Overview of band gap and effective electron mass in crystals of three elements

For 13 crystals of three elements, the band gap and effective electron mass were calculated with LDA using Elk, and the results are given below. A prior relaxation with r2SCAN provided the crystal structures for these calculations.

```
crystal                band gap (eV)  electron mass (mₑ)
YGaN2 (P-4m2)                  0.336                0.22
NbGaPt (half-Heusler)          0.450                0.11
NbInPt (half-Heusler)          0.469                0.12
TaAlPt (half-Heusler)          0.502                0.13
CdPbSe2 (P-4m2)                0.592                0.28
TaGaPt (half-Heusler)          0.921                0.18
TaInPt (half-Heusler)          0.940                0.20
CsK2P (Heusler)                0.966                0.14
TaTlPt (half-Heusler)          0.988                0.72
Th2SeN2 (I4/mmm)               1.706                0.31
Al3InN4 (Pm-3m)                1.868                0.35
ScAl3N4 (Pm-3m)                1.934                0.39
KInBr2 (P-3m1)                 2.510                0.37
```

Where the effective electron mass is larger, the band gap is usually larger too. The tendency does not hold for YGaN2 and TaAlPt. With 0.22 mₑ against 0.13 mₑ, YGaN2 leads in effective electron mass, while its band gap of 0.336 eV is smaller than the 0.502 eV of TaAlPt. Of all entries, TaTlPt has the largest effective electron mass, 0.72 mₑ, and NbGaPt the smallest, 0.11 mₑ.